Band gap and mean nearest-neighbour distance of crystals of three elements

For 12 crystals of three elements, the band gap and mean nearest-neighbour distance given here were computed at the r2SCAN level using GPAW.

```
crystal                     band gap (eV)  mean nearest-neighbour distance (Å)
Co3NiSi4 (R3)                       0.000                                2.311
Li2InCu (F-43m)                     0.000                                2.724
Ta3W2C5 (C2/m)                      0.000                                2.162
Li2InPt (F-43m)                     0.000                                2.745
Si4Ge3C (P-43m)                     0.000                                2.157
Si2GeSn (R3m)                       0.170                                2.459
AlCuS2 (Pmn2_1)                     0.598                                2.225
Li4Se3S (P3m1)                      0.635                                2.528
CdPbSe2 (P3m1)                      1.222                                2.722
TaRhO4 (I4_1md)                     1.304                                1.970
NaBiF6 (R-3)                        3.999                                2.042
CsSrCl3 (cubic perovskite)          5.759                                3.068
```

Comparing the band gap with the mean nearest-neighbour distance across the table reveals no consistent pattern. The mean nearest-neighbour distances range from 1.970 Å for TaRhO4 to 3.068 Å for CsSrCl3.